# A table of refractive index at 589 nm with excitons and exciton binding energy for crystals that contain titanium

For 9 crystals that contain titanium, we calculated the refractive index at 589 nm with excitons and exciton binding energy using HSE06+BSE as implemented in VASP 6.6.1, and the results are collected here. We used structures previously relaxed at the r2SCAN level. The mean atomic mass is not a calculated result but follows directly from the formula.

<table>
<tr><th>crystal</th><th>structure</th><th>refractive index at 589 nm, with excitons</th><th>binding energy of the lowest direct exciton (eV)</th><th>mean atomic mass (u)</th></tr>
<tr><td>HfTi3O8</td><td>C222</td><td>2.427</td><td>0.50</td><td>37.51</td></tr>
<tr><td>CaTi2PbO6</td><td>Pmm2</td><td>2.317</td><td>0.44</td><td>43.90</td></tr>
<tr><td>TiSi3O8</td><td>C2/m</td><td>2.049</td><td>0.78</td><td>21.68</td></tr>
<tr><td>Ti2SnPbO6</td><td>I4mm</td><td>2.603</td><td>0.42</td><td>51.76</td></tr>
<tr><td>Mg2TiSnO6</td><td>R3</td><td>2.120</td><td>0.81</td><td>31.12</td></tr>
<tr><td>Hf3TiO8</td><td>P-43m</td><td>2.323</td><td>0.77</td><td>59.28</td></tr>
<tr><td>Hf3TiO8</td><td>Immm</td><td>2.229</td><td>0.72</td><td>59.28</td></tr>
<tr><td>SrMgTi2O6</td><td>Fm-3m</td><td>2.489</td><td>0.42</td><td>30.37</td></tr>
<tr><td>TiSi3O8</td><td>Cmmm</td><td>2.048</td><td>0.74</td><td>21.68</td></tr>
</table>

The exciton binding energy and the refractive index at 589 nm with excitons broadly move in opposite directions: where the exciton binding energy is larger, the refractive index at 589 nm with excitons is mostly lower. An exception appears for Mg2TiSnO6 and TiSi3O8 (Cmmm), where Mg2TiSnO6 has the larger exciton binding energy (0.81 eV against 0.74 eV) but a higher refractive index at 589 nm with excitons (2.120 against 2.048). Hf3TiO8 (P-43m) and Hf3TiO8 (Immm) do not follow the tendency either, since Hf3TiO8 (P-43m) has the larger exciton binding energy (0.77 eV vs. 0.72 eV) while its refractive index at 589 nm with excitons is higher than that of Hf3TiO8 (Immm) (2.323 vs. 2.229).